### Computed bulk moduli of crystals of two elements

For 11 crystals of two elements, the bulk moduli given below were calculated with PBEsol using the unnamed plane-wave code. The formula alone fixes the mean atomic mass, so this column is not a calculated result.

```json
[
  {"crystal": "CaGe2 (P6_3mc)", "mean atomic mass (u)": 61.78, "bulk modulus (GPa)": 55},
  {"crystal": "GeSe (Fm-3m)", "mean atomic mass (u)": 75.80, "bulk modulus (GPa)": 67},
  {"crystal": "YGa (Cmcm)", "mean atomic mass (u)": 79.31, "bulk modulus (GPa)": 73},
  {"crystal": "CrB2 (AlB2 type)", "mean atomic mass (u)": 24.54, "bulk modulus (GPa)": 222},
  {"crystal": "Pt3Ga (Pm-3m)", "mean atomic mass (u)": 163.74, "bulk modulus (GPa)": 249},
  {"crystal": "RhBi (P6_3/mmc)", "mean atomic mass (u)": 155.94, "bulk modulus (GPa)": 132},
  {"crystal": "CoSi2 (fluorite)", "mean atomic mass (u)": 38.37, "bulk modulus (GPa)": 194},
  {"crystal": "AlN (Fm-3m)", "mean atomic mass (u)": 20.49, "bulk modulus (GPa)": 263},
  {"crystal": "ScAl (Cmcm)", "mean atomic mass (u)": 35.97, "bulk modulus (GPa)": 76},
  {"crystal": "ScAg (CsCl type)", "mean atomic mass (u)": 76.41, "bulk modulus (GPa)": 92},
  {"crystal": "YGa2 (AlB2 type)", "mean atomic mass (u)": 76.12, "bulk modulus (GPa)": 77}
]
```

The bulk modulus ranges from 55 GPa for CaGe2 to 263 GPa for AlN. Knowing the mean atomic mass of a crystal in this table says little about its bulk modulus.